This table holds calculated surface energy and mean nearest-neighbour distance for 11 films that contain aluminium. The calculations were done in UPET 0.3.1 at the PET-OMat-S level.

```
crystal            crystal structure    film  surface energy (J/m²)  mean nearest-neighbour distance (Å)
Al2PN(11-20)                    P3m1   3.5 Å                  0.346                                1.922
AlGaO3(100)                     C2/m  17.9 Å                  0.413                                1.821
AlIn4As2P3(11-20)                R3m   8.3 Å                  0.501                                2.521
AlGa4AsP4(100)                  Imm2   3.9 Å                  0.569                                2.326
AlIn2AsP2(010)                  Imm2  12.4 Å                  0.603                                2.460
AlAu(010)                     P2_1/m   3.5 Å                  0.842                                2.476
AlF3(10-10)                     R-3c   7.1 Å                  0.849                                1.723
Al3Cu2Ir(010)                   Cmmm  12.5 Å                  1.111                                2.596
AlWN2(11-20)                    P3m1   8.9 Å                  1.522                                1.893
Al3NiRu(110)                    I4mm   4.3 Å                  1.667                                2.491
AlFe3(110)                     Fm-3m   4.1 Å                  2.078                                2.404
```

For this set of crystals, the mean nearest-neighbour distance and the surface energy appear to vary independently of each other. The mean nearest-neighbour distance ranges from 1.723 Å for AlF3(10-10) to 2.596 Å for Al3Cu2Ir(010). The mean nearest-neighbour distance hardly differs between Al2PN(11-20) (1.922 Å) and AlWN2(11-20) (1.893 Å), while the surface energy does: 0.346 J/m² for Al2PN(11-20), 1.522 J/m² for AlWN2(11-20).